Calculations with r2SCAN in VASP provide the maximum gap near the Fermi level and maximum shift of a host atom of the 10 lithium interstitials shown in the table below.

```
crystal,crystal structure,defect,max. gap near the Fermi level (eV),max. shift of a host atom (Å)
AlGaInAs3,Imm2,"Li interstitial, cell of 31 atoms",1.0,0.076
AlGa5As6,Pm,"Li interstitial, cell of 25 atoms",1.1,0.076
ZrSO,P4/nmm,"Li interstitial, cell of 25 atoms",1.4,0.096
Ta2O5,Cmmm,"Li interstitial, cell of 29 atoms",2.8,0.103
Al5GaSb6,P3m1,"Li interstitial, cell of 37 atoms",1.0,0.114
Mg3Sb2,P-3m1,"Li interstitial, cell of 46 atoms",0.5,0.123
Si5Ge2C,I-4,"Li interstitial, cell of 33 atoms",0.5,0.133
Ca4Sb2O,I4/mmm,"Li interstitial, cell of 36 atoms",1.3,0.248
ZnAl2O4,spinel,"Li interstitial, cell of 29 atoms",4.7,0.303
AlB4Sb4N,R3m,"Li interstitial, cell of 31 atoms",0.5,0.853
```

Within this set of crystals, the maximum shift of a host atom does not appear to depend on the maximum gap near the Fermi level in any systematic way. A mean maximum shift of a host atom of 0.335 Å is found for the 4 crystals that contain antimony, as against 0.131 Å for the rest of the table.